For 7 films that contain yttrium, the table gives the work function and density of states near the Fermi level as calculated with PBEsol in SIESTA. All structures used here had first been relaxed with r2SCAN.

| crystal | crystal structure | film | work function (eV) | DOS within 0.2 eV of the Fermi level (states/eV per atom) |
|---|---|---|---|---|
| YScSb(100) | P4/nmm | 8.6 Å | 2.89 | 1.202 |
| YAg(110) | CsCl type | 15.2 Å | 2.85 | 0.806 |
| YGaPt(10-10) | P-62m | 12.6 Å | 2.97 | 0.687 |
| YNiC2(010) | Amm2 | 6.7 Å | 4.06 | 0.545 |
| YGe3(001) | Cmcm | 3.9 Å | 4.24 | 0.404 |
| YC2(001) | I4/mmm | 12.3 Å | 4.26 | 0.292 |
| YSc5N6(010) | Cmmm | 20.4 Å | 3.65 | 0.021 |

The largest work function in the table belongs to YC2(001), the smallest work function to YAg(110). As a tendency, the work function is smaller in those crystals whose density of states near the Fermi level is higher. The tendency does not hold for YGe3(001) and YSc5N6(010). Although YGe3(001) has a higher density of states near the Fermi level (0.404 states/eV per atom, compared with 0.021 states/eV per atom), its work function is larger: 4.24 eV against 3.65 eV.